For 13 crystals that contain nickel, we calculated the density of states near the Fermi level and Fermi velocity with LDA, running FLEUR. Here is what came out. For the geometry, we relied on structures relaxed earlier with PBEsol. The mean atomic mass is given by the formula of each crystal and is not an output of the calculations.

| crystal | mean atomic mass (u) | DOS within 0.2 eV of the Fermi level (states/eV per atom) | mean Fermi velocity (×10⁵ m/s) |
|---|---|---|---|
| AlNi (WC type) | 43 | 0.375 | 6.346 |
| Ti2Ni (P-3m1) | 51 | 1.091 | 3.149 |
| Al2NiRu (P4/mmm) | 53 | 0.347 | 5.354 |
| VNi2 (Immm) | 56 | 0.849 | 3.524 |
| VNi3 (I4/mmm) | 57 | 0.663 | 2.744 |
| TiAlNiRh (P4mm) | 59 | 0.859 | 3.012 |
| AlGaNiRu (P4mm) | 64 | 0.347 | 5.329 |
| Ni2TeSe (P-6m2) | 81 | 0.602 | 4.455 |
| NiPd (CsCl type) | 83 | 1.740 | 2.943 |
| Nb3Ni (Cu3Au type) | 84 | 1.382 | 3.567 |
| TiCoNiIr (Pmmm) | 89 | 0.972 | 2.817 |
| NiW (P4/mmm) | 121 | 0.910 | 4.258 |
| NiBi (NiAs type) | 134 | 0.630 | 6.248 |

At the top end of the Fermi velocity column is AlNi (6.346 ×10⁵ m/s), and at the bottom end is VNi3 (2.744 ×10⁵ m/s). As a rough rule here, the higher the density of states near the Fermi level, the lower the Fermi velocity. Nb3Ni and VNi3 go against this. The density of states near the Fermi level of Nb3Ni is higher (1.382 states/eV per atom versus 0.663 states/eV per atom), but its Fermi velocity, 3.567 ×10⁵ m/s, is higher than the 2.744 ×10⁵ m/s of VNi3. Averaged over the 3 crystals that contain titanium, the Fermi velocity is 2.993 ×10⁵ m/s. The other crystals average 4.477 ×10⁵ m/s.